# Maximum zone-centre phonon frequency without LO shift, minimum optical phonon frequency and density across crystals that contain tellurium

Here we turn to 9 crystals that contain tellurium. Their maximum zone-centre phonon frequency without LO shift, minimum optical phonon frequency and density, as calculated with PBE+D3(BJ) in GPAW, are listed in the table that follows.

```
crystal,structure,"max. phonon at Γ, no LO shift (cm⁻¹)",min. optical phonon at Γ (cm⁻¹),density (g/cm³)
TiTe2,CdI2 type,281.46,102,6.7
Sb2Te2S,R3m,208.87,52,6.2
Mo2TeSe3,P3m1,343.57,31,7.4
WTeS,P-3m1,402.29,29,9.2
W3MoTe2Se6,Pmm2,315.77,27,9.1
GaCuTeSe,P-6m2,275.94,21,5.8
GaInTe2,P-3m1,246.94,18,5.6
GaIn3TeSe3,P3m1,252.47,18,5.5
In2Te2S,R-3m,182.59,-92,6.3
```

We can see a general tendency here: where the density is higher, the maximum zone-centre phonon frequency without LO shift is mostly higher as well. The tendency does not hold for In2Te2S and GaIn3TeSe3. With a higher density (6.3 g/cm³ against 5.5 g/cm³), In2Te2S still has a lower maximum zone-centre phonon frequency without LO shift (182.59 cm⁻¹ against 252.47 cm⁻¹). The density is highest for WTeS, where it reaches 9.2 g/cm³, and lowest for GaIn3TeSe3, where it comes to 5.5 g/cm³. A negative phonon frequency in this table is the conventional way of writing an imaginary one, so its presence indicates that the structure, as given, is not stable.